## Films that contain aluminium, calculated band gap and electron affinity

The table lists the band gap and electron affinity of 19 films that contain aluminium, calculated with HSE03 in VASP. These calculations used structures relaxed in advance with PBE.

| crystal | crystal structure | film | band gap (eV) | electron affinity (eV) |
|---|---|---|---|---|
| GaAlN2(10-10) | R-3m | 5.1 Å | 0.251 | 3.9 |
| AlGa2SbP2(11-20) | P3m1 | 6.1 Å | 0.713 | 4.7 |
| Al2In3As4P(010) | Cm | 6.3 Å | 0.987 | 4.5 |
| AlBSbAs(11-20) | R3m | 7.8 Å | 1.092 | 4.2 |
| AlIn2Sb2As(11-20) | P3m1 | 9.0 Å | 1.285 | 3.9 |
| Al2In2P3N(11-20) | – | 8 Å, N at the surface | 1.377 | 4.1 |
| Sc2Al3GaN6(100) | C2/m | 13.6 Å | 1.527 | 2.7 |
| Al5As3P2(11-20) | R3m | 8.0 Å | 1.746 | 4.1 |
| Al2AsP(11-20) | R3m | 7.9 Å | 1.773 | 4.1 |
| Al2In2SbP3(11-20) | – | 8 Å, Sb at the surface | 1.803 | 3.7 |
| Al2In2AsP3(11-20) | – | 8 Å, As at the surface | 1.935 | 3.8 |
| AlInSbAs(11-20) | R3m | 4.4 Å | 1.969 | 3.5 |
| AlInP2(11-20) | – | 8 Å, P at the surface | 1.995 | 3.9 |
| AlAs(10-10) | wurtzite | 10.5 Å | 2.089 | 3.6 |
| AlN(110) | zinc blende | 4.7 Å | 2.506 | 3.3 |
| Al5As4P(11-20) | R3m | 4.0 Å | 2.519 | 3.6 |
| AlAgSeS(010) | Cc | 8.3 Å | 2.542 | 3.8 |
| Al5As2P3(11-20) | R3m | 4.0 Å | 2.664 | 3.6 |
| AlBN2(11-20) | R3m | 5.7 Å | 3.335 | 2.5 |

Of the crystals listed, AlGa2SbP2(11-20) has the largest electron affinity (4.7 eV) and AlBN2(11-20) the smallest (2.5 eV). Where the electron affinity is larger, the band gap is mostly smaller. AlAgSeS(010) and Sc2Al3GaN6(100) are one exception. AlAgSeS(010) has the larger electron affinity of the two, 3.8 eV compared with 2.7 eV, while its band gap, 2.542 eV, is larger than that of Sc2Al3GaN6(100), 1.527 eV. For the 5 crystals that contain nitrogen, the electron affinity averages 3.3 eV. The remaining crystals average 3.9 eV.